# Results for crystals of space group C222 that contain oxygen: maximum zone-centre phonon frequency without LO shift, electronic permittivity, density and lattice parameter c

The table below lists the maximum zone-centre phonon frequency without LO shift, electronic permittivity, density and lattice parameter c of 14 crystals of space group C222 that contain oxygen, calculated with PBE in VASP 6.6.1.

```
crystal  max. phonon at Γ, no LO shift (cm⁻¹)  electronic relative permittivity  density (g/cm³)  c (Å)
HfSi2O6                               1128.29                               2.5             3.54   6.02
Zr2GeO6                                935.30                               2.8             2.85   6.58
Ti2CO6                                1109.17                               3.8             2.44   5.78
TiGe2O6                                969.99                               3.0             2.95   6.09
Si2CO6                                1237.95                               2.6             2.56   5.28
Ti2SnO6                                936.55                               3.2             2.68   6.45
Si2SnO6                               1145.22                               2.6             3.02   5.91
Hf2GeO6                                953.16                               2.6             4.37   6.53
ZrTi2O6                                938.05                               3.3             2.39   6.50
Ti2GeO6                                968.34                               3.2             2.54   6.22
GeC2O6                                1153.26                               3.2             3.31   5.18
ZrHf3O8                                783.30                               4.2             7.33   5.67
TiC2O6                                1195.83                               3.9             2.66   5.40
HfTi2O6                                954.60                               3.2             3.16   6.48
```

As the lattice parameter c becomes larger, the maximum zone-centre phonon frequency without LO shift mostly becomes lower, with some exceptions. The trend does not hold everywhere. Compare Ti2GeO6 and ZrHf3O8, with a lattice parameter c of 6.22 Å and 5.67 Å respectively. Although Ti2GeO6 has the larger lattice parameter c, its maximum zone-centre phonon frequency without LO shift of 968.34 cm⁻¹ is higher than the 783.30 cm⁻¹ found for ZrHf3O8. The maximum zone-centre phonon frequency without LO shift does not change in one direction along the series Ti2GeO6 968.34 cm⁻¹, Zr2GeO6 935.30 cm⁻¹, Hf2GeO6 953.16 cm⁻¹, even though only one element is replaced down its group. The highest maximum zone-centre phonon frequency without LO shift here is that of Si2CO6, 1237.95 cm⁻¹, and the lowest is found for ZrHf3O8, 783.30 cm⁻¹.